We calculated the band gap, electron affinity and ionisation energy of 12 films that contain silicon with PBE, using VASP. The results are shown in the table below. The crystal structures used here were relaxed beforehand with a different method, PBEsol.

```
crystal          crystal structure                              film  band gap (eV)  electron affinity (eV)  ionisation energy (eV)
SiO2(0001)                  P3_221                             7.3 Å            3.6                     4.8                     8.5
ZnSiS3(010)                     Cc                             5.6 Å            1.7                     4.6                     6.4
CdSiN2(11-20)                  R3m                             4.7 Å            0.6                     4.6                     5.1
HfSiO4(110)                  F-43m                             5.8 Å            0.8                     4.5                     5.3
LaNbSi2O8(100)               I-4m2                            10.3 Å            2.5                     4.4                     6.9
ZnSiN2(11-20)                  R3m                             6.1 Å            1.5                     4.2                     5.6
Si2Ge2H(010)                     –  13 Å, H-capped, H at the surface            0.5                     3.9                     4.4
SiGe(001)                     C2/c                  13.9 Å, H-capped            1.0                     3.7                     4.7
SiGe2Sn(10-10)              P6_3mc                   3.6 Å, H-capped            1.2                     3.6                     4.8
SrAl2Si2(11-20)              P-3m1                             8.4 Å            0.4                     3.2                     3.6
SiC(110)               zinc blende                   7.7 Å, H-capped            2.1                     3.1                     5.1
SiGe5(100)                    Imm2                   4.0 Å, H-capped            2.0                     3.0                     4.9
```

The band gap and the ionisation energy tend to go together here. In most cases, a crystal whose band gap is larger also has an ionisation energy that is higher, although there can be exceptions. We can see an exception when we compare SiGe5(100) with HfSiO4(110). SiGe5(100) has the larger band gap (2.0 eV against 0.8 eV), and yet its ionisation energy of 4.9 eV is lower than the 5.3 eV of HfSiO4(110). The crystal with the largest band gap is SiO2(0001) (3.6 eV), and the one with the smallest band gap is SrAl2Si2(11-20) (0.4 eV).